The effective hole mass, effective electron mass and band gap of crystals that contain germanium

We computed the effective hole mass, effective electron mass and band gap of 19 crystals that contain germanium at the PBE level in GPAW, and the table gathers the values. Before the calculations reported here, each structure was relaxed with rev-vdW-DF2. The mean atomic mass needs no calculation beyond the formula of each crystal.

| crystal | structure | hole mass (mₑ) | electron mass (mₑ) | band gap (eV) | mean atomic mass (u) |
|---|---|---|---|---|---|
| GeF2 | P2_12_12_1 | 2.4 | 1.21 | 4.1 | 36.9 |
| Ge3SnBr8 | P-6m2 | 1.8 | 1.29 | 1.7 | 81.3 |
| Ge2O3 | Cmcm | 1.7 | 0.83 | 2.3 | 38.7 |
| Ge3SnI8 | P-6m2 | 1.2 | 0.89 | 1.3 | 112.6 |
| GeSnO2 | Cmc2_1 | 1.0 | 0.44 | 1.5 | 55.8 |
| MgGeO2 | Cmc2_1 | 1.0 | 0.41 | 1.8 | 32.2 |
| Ge2NF | Pmn2_1 | 0.7 | 0.27 | 0.6 | 44.6 |
| Ge4Se3S | Cc | 0.7 | 0.24 | 0.7 | 69.9 |
| MnGeP2Se6 | C2 | 0.7 | 1.32 | 0.5 | 66.3 |
| GeO | Pmn2_1 | 0.5 | 0.40 | 1.2 | 44.3 |
| Ge3SnSe4 | Cc | 0.5 | 0.21 | 0.7 | 81.6 |
| GePSe3 | C2/m | 0.4 | 0.20 | 0.7 | 68.1 |
| Ge3SnSe4 | Cm | 0.4 | 0.21 | 0.7 | 81.6 |
| Ge3SnSe2S2 | Pm | 0.4 | 0.22 | 0.8 | 69.8 |
| Ge2IN | Pmn2_1 | 0.4 | 0.55 | 0.8 | 71.5 |
| Sc4GeTe7 | P-3m1 | 0.3 | 0.60 | 0.4 | 95.5 |
| Ge3SnSe4 | P-1 | 0.3 | 0.20 | 0.7 | 81.6 |
| Ge2Sn2Se3S | Pm | 0.3 | 0.21 | 0.6 | 81.5 |
| Ge2As2Te5 | P-3m1 | 0.1 | 0.08 | 0.3 | 103.7 |

Crystals with a larger effective electron mass mostly show a larger effective hole mass too, although not every pair need follow this. One exception is given by Sc4GeTe7 and Ge3SnSe4 (Cc): the effective electron mass is larger for Sc4GeTe7 (0.60 mₑ) than for Ge3SnSe4 (Cc) (0.21 mₑ), while the effective hole mass is smaller for Sc4GeTe7 (0.3 mₑ) than for Ge3SnSe4 (Cc) (0.5 mₑ). Ge2IN and Ge4Se3S form a further exception. At 0.55 mₑ, Ge2IN has a larger effective electron mass than Ge4Se3S, which reaches 0.24 mₑ. Its effective hole mass, however, is smaller than that of Ge4Se3S, with 0.4 mₑ against 0.7 mₑ. Looking at the effective electron mass, the largest value belongs to MnGeP2Se6 (1.32 mₑ) and the smallest to Ge2As2Te5 (0.08 mₑ).